### Results for crystals of space group P3m1: effective hole mass and band gap

Calculated effective hole mass and band gap for 12 crystals of space group P3m1 are tabulated here. Method: rSCAN, program: VASP.

| crystal | hole mass (mₑ) | band gap (eV) |
|---|---|---|
| LaYO3 | 1.21 | 4.465 |
| LaScO3 | 1.98 | 3.948 |
| GaAlN2 | 0.70 | 3.421 |
| Sc3Al2BN6 | 1.81 | 3.040 |
| MgZnSeS | 0.45 | 2.490 |
| Al3As2P | 0.30 | 1.710 |
| Ga3As2P | 0.15 | 1.248 |
| LaBiTe2F2 | 0.98 | 1.245 |
| Al3SbAs2 | 0.25 | 1.040 |
| ScIn2N3 | 0.50 | 1.032 |
| AlIn2N3 | 0.37 | 0.736 |
| In3As2P | 0.06 | 0.300 |

The band gap spans 0.300 eV (In3As2P) to 4.465 eV (LaYO3). As a rule, though not without exceptions, a crystal with a larger effective hole mass also has a larger band gap.

The comparison between LaBiTe2F2 and MgZnSeS breaks the pattern. The effective hole mass is 0.98 mₑ for LaBiTe2F2 and 0.45 mₑ for MgZnSeS, but the band gap of LaBiTe2F2, 1.245 eV, is smaller than the 2.490 eV found for MgZnSeS. Replacing one element by the next one down its group lowers the band gap at every step: Al3As2P 1.710 eV, Ga3As2P 1.248 eV, In3As2P 0.300 eV. Averaged over the 3 crystals that contain indium, the band gap is 0.689 eV, against 2.512 eV for the remaining ones.

Caveat: the calculations say nothing on whether all these crystals can be made, and some are paper crystals only.